## Computed volume per atom and band gap of crystals that contain selenium

Here are 13 crystals that contain selenium with their volume per atom and band gap, calculated with optB88-vdW using SIESTA. The mean atomic mass in the table is not a calculated result. It follows directly from the formula.

| crystal | structure | volume per atom (Å³) | band gap (eV) | mean atomic mass (u) |
|---|---|---|---|---|
| PbSe | Cmcm | 30.233 | 0.89 | 143 |
| PtTeSe | P3m1 | 24.010 | 0.00 | 134 |
| SrSe | rock salt | 30.895 | 2.53 | 83 |
| ZrSe2 | fluorite | 24.105 | 0.00 | 83 |
| Mo4SeS | P-3m1 | 16.901 | 0.00 | 82 |
| TiSnSe4 | Pmn2_1 | 25.427 | 0.00 | 80 |
| TiSnAs2Se2 | Imm2 | 23.318 | 0.00 | 79 |
| Zn4TeSe3 | R3m | 24.708 | 0.44 | 78 |
| Zn6Te2Se3S | P3m1 | 24.567 | 0.38 | 76 |
| ZrSeS | P2/m | 24.166 | 0.35 | 67 |
| VCrSe2S2 | P3m1 | 18.814 | 0.00 | 54 |
| NaLiAl2Se4 | C222_1 | 25.894 | 2.54 | 50 |
| Mg5Se2S3 | R3m | 24.818 | 2.82 | 38 |

With 25.427 Å³ for TiSnSe4 and 25.894 Å³ for NaLiAl2Se4, the volume per atom is close, but the band gap comes out at 0.00 eV and 2.54 eV respectively. There is a tendency for a larger volume per atom to come with a larger band gap. TiSnSe4 doesn't follow this. Its volume per atom is larger than that of ZrSeS (25.427 Å³ against 24.166 Å³), yet its band gap, 0.00 eV, is smaller than the 0.35 eV of ZrSeS. Another case is PbSe, which has a larger volume per atom than Mg5Se2S3 (30.233 Å³ vs. 24.818 Å³) and still ends up with a smaller band gap: 0.89 eV, compared with 2.82 eV for Mg5Se2S3.